# Calculated mean nearest-neighbour distance and Debye temperature of crystals that contain zinc

This data set lists the mean nearest-neighbour distance and Debye temperature of 19 crystals that contain zinc. All values were calculated with PET-OMAD-S in UPET.

```
crystal	mean nearest-neighbour distance (Å)	elastic Debye temperature (K)
ZnSnSe2 (P4/mmm)	2.8020	237.9
Zn3Cu2Au7 (P-62m)	2.7179	176.0
ZnCd2Te3 (Pm)	2.7070	176.5
Zn7Ag (P-6m2)	2.6856	298.1
Sr3Zn6Sb3AsP2 (P31m)	2.6428	232.2
ZnAlRh2 (P4/mmm)	2.5708	450.2
ZnCd3TeSe3 (R3m)	2.5522	191.3
Zn2SnPbSb2As2 (Ama2)	2.5495	196.0
ZnIn2Se4 (I-4)	2.5021	201.0
MgZnSi2Sb2As2 (C2)	2.4756	268.2
Mg3Zn2HgSe2S4 (Cm)	2.4159	202.4
ZnHgSnSeS3 (P1)	2.3880	203.6
ZnBeTeSe (Ima2)	2.3566	293.4
Zn3CdO4 (Pm-3m)	2.2030	450.3
Zn2SeO (P-4m2)	2.1288	298.0
Zn2SO (P-4m2)	2.0883	364.7
Ca2ZnH6 (I4/mmm)	1.9640	538.6
MgZnW2O8 (P2)	1.8782	416.6
Mg3ZnSi2O8 (R-3m)	1.7847	763.7
```

Sorting the table by mean nearest-neighbour distance shows that the Debye temperature is mostly lower where the mean nearest-neighbour distance is larger, though not in every case. The trend does not hold for Zn7Ag and Mg3Zn2HgSe2S4. Although Zn7Ag has the larger mean nearest-neighbour distance of the two (2.6856 Å versus 2.4159 Å), its Debye temperature of 298.1 K is higher than that of Mg3Zn2HgSe2S4 (202.4 K). Although their mean nearest-neighbour distance is almost identical, 2.5708 Å for ZnAlRh2 and 2.5495 Å for Zn2SnPbSb2As2, the two differ markedly in Debye temperature: 450.2 K against 196.0 K. Averaged over the 5 entries that contain oxygen, the Debye temperature is 458.7 K, compared with 261.8 K for the rest.